The table below lists the mean nearest-neighbour distance and Fermi velocity of 10 crystals that contain bismuth, all calculated with PBEsol in SIESTA.

```
crystal      structure  mean nearest-neighbour distance (Å)  mean Fermi velocity (×10⁵ m/s)
CoRhBiAs          P3m1                               2.5047                             4.4
ZnSnBiP           Pmm2                               2.5383                             4.1
MnRhBiAs          P3m1                               2.5810                             4.2
NiBi         rock salt                               2.6964                             8.0
HgSiBi2           P3m1                               2.7500                             4.3
RhBi         NiAs type                               2.7877                             6.1
AgBi         rock salt                               2.9403                            11.5
InAuBi    half-Heusler                               2.9534                             8.2
GaBi         rock salt                               2.9624                            12.5
PdBi         CsCl type                               3.0037                            10.5
```

A larger mean nearest-neighbour distance generally goes along with a higher Fermi velocity in this set. Among the departures from this tendency is MnRhBiAs. Its mean nearest-neighbour distance of 2.5810 Å exceeds the 2.5047 Å of CoRhBiAs, whereas its Fermi velocity (4.2 ×10⁵ m/s) is lower than the 4.4 ×10⁵ m/s found for CoRhBiAs. The Fermi velocity ranges from 4.1 ×10⁵ m/s for ZnSnBiP to 12.5 ×10⁵ m/s for GaBi. A similar mean nearest-neighbour distance does not guarantee a similar Fermi velocity. For InAuBi and GaBi, the mean nearest-neighbour distances are 2.9534 Å and 2.9624 Å, while the Fermi velocities are 8.2 ×10⁵ m/s and 12.5 ×10⁵ m/s. If we separate the 3 crystals that contain rhodium from the rest, their mean Fermi velocity is 4.9 ×10⁵ m/s, against 8.4 ×10⁵ m/s for the others.